Here we have 6 selenium-doped crystals. Their change in volume per atom and substitution energy were computed with SOGGA, using VASP 6.6.1.

```
crystal   crystal structure                      defect  change in volume (%)  substitution energy (eV)
In8As5N3              I-4m2  Se-doped, cell of 32 atoms                 0.386                      -1.0
SiB3                   Imma  Se-doped, cell of 64 atoms                 0.953                       0.6
MgO2                   Pa-3  Se-doped, cell of 48 atoms                 3.716                       3.2
CaV2O6                 C2/m  Se-doped, cell of 54 atoms                 3.227                       3.3
Si3N4                  P31c  Se-doped, cell of 28 atoms                 2.878                       7.5
SrTiO3               I4/mcm  Se-doped, cell of 40 atoms                 0.938                       8.2
```

Knowing the substitution energy of a crystal here tells you little about its change in volume per atom. We treat neutral defects only, with energies given for exchange of atoms with the pure elements.